Point defects in crystals that contain yttrium: change in volume per atom and distance to the site's neighbours

This table gives the change in volume per atom and distance to the site's neighbours of 6 point defects in crystals that contain yttrium as calculated with rSCAN in VASP.

| crystal | crystal structure | defect | change in volume (%) | mean distance to neighbours (Å) |
|---|---|---|---|---|
| LiYZrHf | P3m1 | 25% Ta | -2.08 | 3.15 |
| Y2Sc3N5 | I4/mmm | 10% O | -0.64 | 2.32 |
| YSc3In3N7 | R3m | 4.76% O | -0.08 | 2.40 |
| YSb | rock salt | La-doped, cell of 32 atoms | 1.15 | 3.18 |
| LaY | P3m1 | 12.5% K | 2.13 | 3.77 |
| Y2Sc2InN5 | I4/mmm | 20% C | 2.15 | 2.36 |

Between the change in volume per atom and the distance to the site's neighbours, no consistent trend can be seen here. Of all crystals in the table, Y2Sc2InN5 with 20% C has the largest change in volume per atom, at 2.15 %, and LiYZrHf with 25% Ta the smallest, at -2.08 %.